The data set covers 17 films with (110) faces that contain sulfur. For each of them the band gap and surface energy were calculated in Quantum ESPRESSO with PBE, and the results are listed in the table.

```
crystal         crystal structure    film  band gap (eV)  surface energy (J/m²)
MgSnS2(110)                P4/mmm   8.4 Å          0.000                    0.2
ReMoTe2S2(110)               Imm2  15.3 Å          0.000                    0.4
MoSO(110)            half-Heusler   9.8 Å          0.000                    0.0
MgSnPb4S6(110)               P2/m  10.8 Å          0.700                    0.3
AlCuS2(110)                 I-42d   5.7 Å          1.130                    0.5
SnPb2S3(110)               I4/mmm  11.9 Å          1.165                    0.1
GaCuS2(110)                 I-42d   9.5 Å          1.202                    0.4
CdS(110)              zinc blende  12.6 Å          1.479                    0.4
SnS2(110)                   I-42d   8.7 Å          1.541                    0.5
Zn3SO2(110)                Cmc2_1  15.5 Å          1.560                    0.5
AgGaS2(110)                 I-42d   8.2 Å          1.586                    0.3
PbS(110)                rock salt   4.2 Å          1.781                    0.2
LaSO(110)                    Cmce   5.4 Å          2.125                    0.8
Li3PSe2S2(110)               Fmm2  11.6 Å          2.205                    0.3
ZnS(110)              zinc blende   9.6 Å          2.342                    0.4
Sr2SeS(110)                P4/mmm   9.3 Å          2.477                    0.4
Mg2SO(110)                 P4/mmm   9.7 Å          3.148                    0.0
```

No clear trend connects the band gap with the surface energy here.